Band gap on the k-point mesh and maximum atomic spin moment of crystals that contain oxygen

Using r2SCAN in VASP 6.6.1, we calculated the band gap on the k-point mesh and maximum atomic spin moment of 14 crystals that contain oxygen, and the results are listed below. Structure relaxation was done separately, with PBE+U, ahead of the calculations reported here. Zero stands for any gap under 0.1 eV.

| crystal | structure | gap on the k-point mesh (eV) | max. spin moment of an atom (μB) |
|---|---|---|---|
| CrBiO3 | Pnma | 2.09 | 2.82 |
| Ti2Fe2O7 | C2/m | 1.74 | 4.11 |
| Li7Mn2Co3O12 | C2/m | 1.47 | 2.86 |
| Ta2FeO6 | P4_2/mnm | 0.86 | 3.68 |
| YCoGe2O7 | Cmme | 0.70 | 1.89 |
| ZnCr4FeO8 | Cm | 0.66 | 3.59 |
| FeAl2O4 | I4_1/amd | 0.64 | 3.57 |
| Ca2CoO3F | Cmme | 0.41 | 2.61 |
| La4FeCuO8 | Cmmm | 0.00 | 3.49 |
| Ca2Mn2CuO5 | Cmmm | 0.00 | 4.18 |
| Sr2MnBiO6 | Fm-3m | 0.00 | 3.26 |
| Mn2Co3NiO6 | C2/m | 0.00 | 3.93 |
| InTlCo6O8 | I4/m | 0.00 | 2.51 |
| BaLaFe4O7 | P6_3mc | 0.00 | 3.75 |

No clear pattern connects band gap on the k-point mesh with maximum atomic spin moment across the table.